Computed volume per atom and minimum direct gap for crystals of space group Imm2 that contain oxygen

For 8 crystals of space group Imm2 that contain oxygen I ran PBE calculations in the unnamed code to get the volume per atom and minimum direct gap. The values are in the table.

```
crystal    volume per atom (Å³)  minimum direct gap (eV)
Mg2Zn3O5                  12.26                      1.6
Zn3Sn2O5                  15.04                      1.1
LaYAl2O6                  10.82                      4.2
LuGaO3                    11.57                      3.0
ZrHfTiO6                  10.55                      1.7
MgZn2O3                   12.27                      1.4
Hf2N2O                    20.48                      3.1
BaTi2PbO6                 13.27                      2.6
```

The volume per atom runs from 10.55 Å³ for ZrHfTiO6 up to 20.48 Å³ for Hf2N2O. In these crystals the volume per atom and the minimum direct gap look unrelated.